## Worked example: effective hole mass, volume per atom and band gap of crystals of three elements

We start with a table of 7 crystals of three elements. Its columns show the effective hole mass, volume per atom and band gap, each calculated with the unnamed code at the PBE+U level.

```
crystal	hole mass (mₑ)	volume per atom (Å³)	band gap (eV)
ZrGeO4 (Cmmm)	1.77	11.5	1.322
SrCeO3 (P3m1)	3.47	15.7	2.177
Zn4Te3Se (P-43m)	0.19	28.2	1.021
HfGeO4 (Cmmm)	1.77	11.3	1.500
Zn4TeSe3 (P-43m)	0.21	25.2	1.061
TiSiO4 (R3m)	1.59	20.9	3.819
HfGeO4 (P-42_1m)	2.04	11.3	2.279
```

As a rule, crystals with a larger effective hole mass have a smaller volume per atom, though there are exceptions. Not every pair follows this. The volume per atom of SrCeO3 (15.7 Å³) is larger than that of HfGeO4 (Cmmm) (11.3 Å³), even though SrCeO3 has a larger effective hole mass, 3.47 mₑ against 1.77 mₑ. The effective hole mass ranges from 0.19 mₑ for Zn4Te3Se up to 3.47 mₑ for SrCeO3.